We consider here 14 point defects in crystals that contain sodium, whose maximum atomic spin moment, gap between filled and empty levels and substitution energy were computed with r2SCAN in VASP and are listed in the table that follows.

```
crystal   crystal structure                      defect  max. spin moment of an atom (μB)  gap between filled and empty levels (eV)  substitution energy (eV)
NaBiF4                 R-3m  Cd-doped, cell of 24 atoms                              0.07                                       0.0                       2.3
Na2TaO3                C2/m  Ca-doped, cell of 36 atoms                              0.14                                       0.0                      −0.2
Na3ClO                Pm-3m  Te-doped, cell of 40 atoms                              0.17                                       0.0                       2.9
Na3VO4                I-42m  Sn-doped, cell of 32 atoms                              0.19                                       0.0                       7.3
Na2WO4               spinel  Nb-doped, cell of 28 atoms                              0.20                                       0.0                       1.4
NaNO3                  R-3c  Ge-doped, cell of 30 atoms                              0.23                                       0.1                      −0.4
Na2Be2O3             P2_1/c  Hg-doped, cell of 28 atoms                              0.36                                       0.1                       4.8
KNa4Cl5                R-3m  Cd-doped, cell of 30 atoms                              0.37                                       0.5                       3.5
Na4HgP2                R-3m   C-doped, cell of 28 atoms                              0.37                                       0.0                       4.7
Na2SO4                 Fddd  Cd-doped, cell of 28 atoms                              0.39                                       0.5                       4.0
K2NaAlF6              Fm-3m  Zn-doped, cell of 40 atoms                              0.44                                       0.8                       4.8
NaCrS2                 R-3m   P-doped, cell of 28 atoms                              3.07                                       0.4                       2.5
NaCrSe2                R-3m  Ca-doped, cell of 28 atoms                              3.30                                       0.0                      −1.0
NaFeO2             P4_12_12  Mn-doped, cell of 32 atoms                              3.82                                       0.9                      −0.2
```

In most cases, the crystal with the larger gap between filled and empty levels of a given pair is also the one with the larger maximum atomic spin moment. The tendency does not hold for Ge-doped NaNO3 and Ca-doped NaCrSe2. Although the gap between filled and empty levels of Ge-doped NaNO3 is larger (0.1 eV as against 0.0 eV), its maximum atomic spin moment of 0.23 μB is smaller than the 3.30 μB of Ca-doped NaCrSe2.

The defects are neutral, and their energies refer to atoms exchanged with the pure elements.